# Results for single layers: ionisation energy and band gap

Using SIESTA with vdW-DF-C09, I calculated the ionisation energy and band gap of 12 single layers, and these are the values. The crystal structures had been relaxed with PBE+D3(BJ) before these calculations.

| crystal | ionisation energy (eV) | band gap (eV) |
|---|---|---|
| NiPtO4 | 7.5 | 0.60 |
| HfSnSe4 | 5.9 | 0.62 |
| MnBi2Te4 | 4.8 | 0.70 |
| MnReS4 | 5.9 | 1.00 |
| Zr2Hf3S10 | 6.3 | 1.04 |
| Bi2Te3 | 5.4 | 1.13 |
| Al2Cu2Bi2S3Cl8 | 6.4 | 1.44 |
| WMoSe4 | 5.4 | 1.60 |
| WMoS4 | 5.9 | 1.83 |
| CdGeI4 | 5.9 | 1.97 |
| MgZnI4 | 6.2 | 2.17 |
| HfNCl | 6.8 | 2.25 |

I find no clear link between the band gap and the ionisation energy in this set. The largest band gap I found is that of HfNCl (2.25 eV). The smallest band gap is that of NiPtO4 (0.60 eV).